**Crystals that contain tin: density of states near the Fermi level, maximum zone-centre phonon frequency without LO shift and density**

We calculated the density of states near the Fermi level, maximum zone-centre phonon frequency without LO shift and density of 8 crystals that contain tin with PBE. The calculations used GPAW 26.7.0. The table gives the results.

\begin{tabular}{lrrrr}
\hline
crystal & structure & DOS within 0.2 eV of the Fermi level (states/eV per atom) & max. phonon at Γ, no LO shift (cm⁻¹) & density (g/cm³) \\
\hline
Hg2Sn & antifluorite & 0.404 & 73.7 & 9.714 \\
Ag3Sn & Cu3Au type & 0.311 & 135.0 & 9.487 \\
HgSnSe2 & R-3m & 0.373 & 125.6 & 7.663 \\
TiFeSn & half-Heusler & 0.983 & 235.2 & 6.713 \\
SnP & rock salt & 0.321 & 117.7 & 5.712 \\
Ge5Sn3 & P3m1 & 0.065 & 259.4 & 5.261 \\
Li2MnSn & Heusler & 0.506 & 367.4 & 4.676 \\
SiSn & R-3m & 0.224 & 436.4 & 4.393 \\
\hline
\end{tabular}

Maximum zone-centre phonon frequency without LO shift and density mostly run in opposite directions. A higher maximum zone-centre phonon frequency without LO shift usually comes with a lower density. Ag3Sn and SnP go against this trend. The maximum zone-centre phonon frequency without LO shift of Ag3Sn is higher (135.0 cm⁻¹ against 117.7 cm⁻¹). Yet its density is higher: 9.487 g/cm³ against 5.712 g/cm³. SiSn has the highest maximum zone-centre phonon frequency without LO shift, 436.4 cm⁻¹. Hg2Sn has the lowest maximum zone-centre phonon frequency without LO shift, 73.7 cm⁻¹.